The following values of the surface energy, mean nearest-neighbour distance and work function refer to 14 films with (10-10) faces and were obtained from PBE calculations performed with VASP.

| crystal | crystal structure | film | surface energy (J/m²) | mean nearest-neighbour distance (Å) | work function (eV) |
|---|---|---|---|---|---|
| LiMg2(10-10) | R32 | 6.3 Å | 0.66 | 3.04 | 3.324 |
| In6Sb5P(10-10) | P-3m1 | 7.3 Å | 0.29 | 2.88 | 4.071 |
| Al(10-10) | hcp | 19.7 Å | 0.80 | 2.83 | 4.046 |
| Al2Si(10-10) | CdI2 type | 22.2 Å | 0.83 | 2.71 | 4.194 |
| Ru(10-10) | hcp | 14.1 Å | 2.99 | 2.64 | 4.798 |
| NiPd(10-10) | P-3m1 | 9.3 Å | 1.29 | 2.49 | 5.014 |
| Co2Pd(10-10) | CdI2 type | 9.1 Å | 1.85 | 2.44 | 4.652 |
| Hf3CN2(10-10) | P-3m1 | 11.2 Å | 2.65 | 2.17 | 3.760 |
| Ta2C(10-10) | CdI2 type | 8.1 Å | 3.58 | 2.15 | 3.728 |
| GaInN2(10-10) | R-3m | 4.6 Å | 1.24 | 1.99 | 4.920 |
| VN(10-10) | NiAs type | 4.8 Å | 2.05 | 1.98 | 4.383 |
| Ti2CN(10-10) | R-3m | 5.2 Å | 3.47 | 1.95 | 3.967 |
| Ti3CN2(10-10) | P-3m1 | 5.2 Å | 2.96 | 1.94 | 3.819 |
| LiC6(10-10) | P6/mmm | 7.5 Å | 3.64 | 1.49 | 5.525 |

The work function ranges from 3.324 eV for LiMg2(10-10) to 5.525 eV for LiC6(10-10). The work function does not appear to follow the mean nearest-neighbour distance in any systematic way for the crystals listed here.